Crystals of three elements and their maximum atomic spin moments

The table below lists the maximum atomic spin moments of 12 crystals of three elements, calculated with revPBE in FLEUR. Geometries come from an earlier relaxation with PBE. Mean atomic masses were obtained from the formulas, not from the calculations.

```
crystal	structure	max. spin moment of an atom (μB)	mean atomic mass (u)
ZnCo3C	Pm-3m	0.4	50.84
LiNiO2	R-3m	0.8	24.41
CoNiCu2	Cmmm	1.7	61.18
MnCoB2	Pmn2_1	1.8	33.87
LaFeS3	cubic perovskite	2.5	58.19
MnFeCo6	P4/mmm	2.6	58.05
Mn3Zn2Al	P4/mmm	3.1	53.76
NaNdS2	R-3m	3.1	57.84
Mn2PdRh	P4/mmm	3.8	79.80
Mn2TeSe	P-6m2	4.1	79.11
EuNi2Ge2	I4/mmm	6.6	82.92
EuIr2Ge2	I4/mmm	6.7	136.33
```

The maximum atomic spin moment ranges from 0.4 μB for ZnCo3C to 6.7 μB for EuIr2Ge2. In general, a higher mean atomic mass goes with a larger maximum atomic spin moment in this table, though not in every case. Compared with Mn3Zn2Al, CoNiCu2 has the higher mean atomic mass (61.18 u against 53.76 u), but its maximum atomic spin moment, 1.7 μB, is smaller than the 3.1 μB of Mn3Zn2Al. The 4 crystals that contain cobalt have a mean maximum atomic spin moment of 1.6 μB, while the others average 3.8 μB.